Minimum direct gap and surface energy of films with (110) faces that contain chlorine

Table 1 gives calculated values of minimum direct gap and surface energy for 17 films with (110) faces that contain chlorine. The calculations used PBEsol and were run in GPAW.

```
crystal            crystal structure    film  minimum direct gap (eV)  surface energy (J/m²)
CsLi2Cl3(110)                   Cmcm   7.3 Å                    5.393                  0.091
NaLiCl2(110)                  P4/mmm  10.7 Å                    5.350                  0.132
Cs2HfCl6(110)                  Fm-3m  10.9 Å                    3.982                  0.088
Cs2NaInCl6(110)                Fm-3m   7.4 Å                    3.265                  0.190
Cs2Ga2Br3Cl3(110)               Fmm2  15.0 Å                    1.142                  0.150
KCl(110)                   CsCl type  10.6 Å                    4.351                  0.208
LiAgCl2(110)                  P4/mmm  10.7 Å                    2.647                  0.145
Cs2SnCl6(110)                  Fm-3m  14.6 Å                    2.638                  0.095
NaCl(110)                  rock salt   4.0 Å                    4.552                  0.306
LiCl(110)                  rock salt  16.1 Å                    5.147                  0.379
CsCl(110)                  rock salt  12.2 Å                    4.258                  0.203
CaCl2(110)                  fluorite   9.4 Å                    4.603                  0.271
BaSrBiCl(110)                 P4/mmm   6.6 Å                    0.615                  0.247
Rb4HCl3(110)                  P4/mmm  16.1 Å                    3.179                  0.102
AgCl(110)                  rock salt   9.6 Å                    0.856                  0.387
Na2BrCl(110)                  P4/mmm  14.4 Å                    4.577                  0.140
CsSrCl3(110)                    Cmcm   8.3 Å                    4.799                  0.266
```

The surface energy varies without a clear dependence on the minimum direct gap.